### Density, maximum atomic spin moment and mean nearest-neighbour distance calculated for crystals of space group I-4m2

The table below lists the density, maximum atomic spin moment and mean nearest-neighbour distance of 6 crystals of space group I-4m2. All values were calculated with LDA in the unnamed code.

| crystal | density (g/cm³) | max. spin moment of an atom (μB) | mean nearest-neighbour distance (Å) |
|---|---|---|---|
| SrVNiAs2 | 6.313 | 0.9 | 2.536 |
| Li2FeNiO4 | 5.175 | 2.1 | 1.892 |
| Mn2SeO | 6.992 | 2.5 | 2.098 |
| CaCoNiSn2 | 6.927 | 0.5 | 2.618 |
| MnO | 5.214 | 3.3 | 1.947 |
| FeO | 5.850 | 2.2 | 1.879 |

For CaCoNiSn2, the mean nearest-neighbour distance is largest in the table, at 2.618 Å. For FeO, it is smallest, at 1.879 Å. It can be seen that density and mean nearest-neighbour distance mostly rise together: the crystals with a higher density usually have a larger mean nearest-neighbour distance. An exception to this tendency is formed by Mn2SeO and SrVNiAs2. The density of Mn2SeO is higher (6.992 g/cm³ against 6.313 g/cm³), yet its mean nearest-neighbour distance (2.098 Å) is smaller than that of SrVNiAs2 (2.536 Å). Clearly different values of mean nearest-neighbour distance are obtained for Mn2SeO (2.098 Å) and CaCoNiSn2 (2.618 Å), even though their density is nearly the same (6.992 g/cm³ and 6.927 g/cm³).